Table of band gap, mean nearest-neighbour distance and maximum atomic spin moment, calculated with PBE in VASP, covering 14 crystals of space group R3 that contain oxygen. The mean atomic mass needs no calculation beyond the formula.

```json
[
  {"crystal": "CrAl3O6", "band gap (eV)": 2.390, "mean nearest-neighbour distance (Å)": 1.886, "mean atomic mass (u)": 23, "max. spin moment of an atom (μB)": 2.800},
  {"crystal": "Sc2MnFeO6", "band gap (eV)": 0.000, "mean nearest-neighbour distance (Å)": 1.990, "mean atomic mass (u)": 30, "max. spin moment of an atom (μB)": 3.647},
  {"crystal": "V3GaO6", "band gap (eV)": 0.000, "mean nearest-neighbour distance (Å)": 1.757, "mean atomic mass (u)": 32, "max. spin moment of an atom (μB)": 1.068},
  {"crystal": "VCuGe2O6", "band gap (eV)": 0.000, "mean nearest-neighbour distance (Å)": 1.925, "mean atomic mass (u)": 36, "max. spin moment of an atom (μB)": 1.960},
  {"crystal": "TiCo2SnO6", "band gap (eV)": 0.185, "mean nearest-neighbour distance (Å)": 1.983, "mean atomic mass (u)": 38, "max. spin moment of an atom (μB)": 2.572},
  {"crystal": "YMnO3", "band gap (eV)": 0.550, "mean nearest-neighbour distance (Å)": 2.010, "mean atomic mass (u)": 38, "max. spin moment of an atom (μB)": 4.106},
  {"crystal": "V2AgSbO6", "band gap (eV)": 0.000, "mean nearest-neighbour distance (Å)": 1.961, "mean atomic mass (u)": 43, "max. spin moment of an atom (μB)": 1.263},
  {"crystal": "AlFe2BiO6", "band gap (eV)": 0.537, "mean nearest-neighbour distance (Å)": 1.982, "mean atomic mass (u)": 44, "max. spin moment of an atom (μB)": 3.727},
  {"crystal": "LaFe2SbO6", "band gap (eV)": 0.000, "mean nearest-neighbour distance (Å)": 2.008, "mean atomic mass (u)": 47, "max. spin moment of an atom (μB)": 3.537},
  {"crystal": "LaTiRu2O6", "band gap (eV)": 0.000, "mean nearest-neighbour distance (Å)": 2.049, "mean atomic mass (u)": 48, "max. spin moment of an atom (μB)": 0.499},
  {"crystal": "LaFe2BiO6", "band gap (eV)": 0.843, "mean nearest-neighbour distance (Å)": 2.047, "mean atomic mass (u)": 56, "max. spin moment of an atom (μB)": 3.696},
  {"crystal": "ScFeBi2O6", "band gap (eV)": 0.985, "mean nearest-neighbour distance (Å)": 2.071, "mean atomic mass (u)": 61, "max. spin moment of an atom (μB)": 3.951},
  {"crystal": "La2RuBiO6", "band gap (eV)": 0.000, "mean nearest-neighbour distance (Å)": 2.174, "mean atomic mass (u)": 68, "max. spin moment of an atom (μB)": 0.773},
  {"crystal": "LaRuBi2O6", "band gap (eV)": 0.000, "mean nearest-neighbour distance (Å)": 2.169, "mean atomic mass (u)": 75, "max. spin moment of an atom (μB)": 0.768}
]
```

- Most crystals with a larger mean nearest-neighbour distance have a higher mean atomic mass too, but the trend is not strict.
- Against the trend, Sc2MnFeO6 has a mean atomic mass of 30 u, lower than the 43 u of V2AgSbO6, even though its mean nearest-neighbour distance of 1.990 Å is larger than the 1.961 Å of V2AgSbO6.
- Of all entries, La2RuBiO6 shows the largest mean nearest-neighbour distance (2.174 Å) and V3GaO6 the smallest (1.757 Å).